So far, 14 lead-doped crystals have been calculated with PBEsol in the unnamed plane-wave code, and their maximum gap near the Fermi level and distance to the site's neighbours are listed in the table.

```
crystal	crystal structure	defect	max. gap near the Fermi level (eV)	mean distance to neighbours (Å)
CuBC4N4	P-43m	Pb-doped, cell of 40 atoms	1.86	2.528
Al2Ga2As3P	P-4m2	Pb-doped, +0.5% biaxial strain in the (001) plane, cell of 32 atoms	0.52	2.725
MgO	rock salt	Pb-doped, cell of 54 atoms	2.64	2.342
Ca4GeN4	P2_1/c	Pb-doped, cell of 36 atoms	1.25	2.172
GaInS2	–	Pb-doped, sheet, cell of 36 atoms	0.98	2.780
Cu2BiSbS4	Pmn2_1	Pb-doped, cell of 32 atoms	0.42	2.748
AlGa3In4N8	Cm	Pb-doped, cell of 32 atoms	0.24	2.254
NbBiO4	Pnna	Pb-doped, cell of 48 atoms	2.70	2.292
GaIn5N6	P31m	Pb-doped, cell of 36 atoms	0.27	2.256
KSbO3	R-3	Pb-doped, cell of 40 atoms	2.63	2.723
InAgS2	Fdd2	Pb-doped, −1% biaxial strain in the (110) plane, cell of 32 atoms	0.54	2.796
ZnS	P6_3mc	Pb-doped, cell of 32 atoms	1.03	2.709
AgMo2BiO8	I-4	Pb-doped, cell of 48 atoms	1.96	2.545
LiNbO3	R3c	Pb-doped, cell of 40 atoms	2.51	2.149
```

At 2.70 eV, the maximum gap near the Fermi level of Pb-doped NbBiO4 is the largest in the set, while Pb-doped AlGa3In4N8 comes lowest with 0.24 eV. Here, distance to the site's neighbours seems unrelated to maximum gap near the Fermi level.